**Crystals that contain nickel compared by maximum atomic spin moment and band gap**

This table summarises the maximum atomic spin moment and band gap of 9 crystals that contain nickel. The values are not measured but were calculated with LDA (VWN) in FLEUR MaX-R8.1. The crystal structures had been relaxed beforehand with rev-vdW-DF2.

| crystal | max. spin moment of an atom (μB) | band gap (eV) |
|---|---|---|
| NiCl2 (fluorite) | 1.4 | 0.00 |
| Ga2NiS4 (C2/m) | 0.9 | 0.00 |
| NiSnI6 (R3) | 1.2 | 0.26 |
| Li2Ni3F8 (R-3m) | 1.6 | 1.01 |
| NiO (rock salt) | 0.0 | 0.00 |
| NiBr2 (CdI2 type) | 1.3 | 0.21 |
| NiBr2 (R-3m) | 1.3 | 0.23 |
| NiCl2 (R-3m) | 1.4 | 0.57 |
| NiI2 (R-3m) | 1.1 | 0.00 |

A regular decrease in the band gap is seen when a single element is replaced by heavier members of its group: NiCl2 (R-3m) 0.57 eV, NiBr2 (R-3m) 0.23 eV, NiI2 0.00 eV. Crystals with a larger maximum atomic spin moment tend, on the whole, to have a larger band gap as well. NiCl2 (fluorite) departs from this trend. Its maximum atomic spin moment is larger than that of NiSnI6 (1.4 μB against 1.2 μB), yet its band gap is smaller (0.00 eV against 0.26 eV).